# Crystals of space group P1 that contain oxygen and their calculated effective electron mass, lattice parameter b and volume per atom

Listed below are the effective electron mass, lattice parameter b and volume per atom of 7 crystals of space group P1 that contain oxygen, as calculated using r2SCAN and the GPAW code.

```
crystal       electron mass (mₑ)   b (Å)  volume per atom (Å³)
SiGeO4                      0.59  7.1865                  17.9
SiGe3N4O2                   0.37  5.4275                  13.3
Ge2SnS5O                    0.46  6.1105                  23.5
Ge2SnS2O4                   0.36  5.9083                  17.8
Si3GeN4O2                   0.50  5.2973                  12.4
Na4MgZnSi2O8                0.44  5.4789                  12.6
Ge2SnS4O2                   0.41  5.8703                  21.9
```

In general, a larger volume per atom is accompanied by a larger lattice parameter b. Not all crystals follow this pattern. The volume per atom is larger for SiGe3N4O2 (13.3 Å³) than for Na4MgZnSi2O8 (12.6 Å³), whereas the lattice parameter b of SiGe3N4O2 (5.4275 Å) is smaller than that of Na4MgZnSi2O8 (5.4789 Å). The largest lattice parameter b in the table is that of SiGeO4, at 7.1865 Å, whereas Si3GeN4O2, at 5.2973 Å, has the smallest.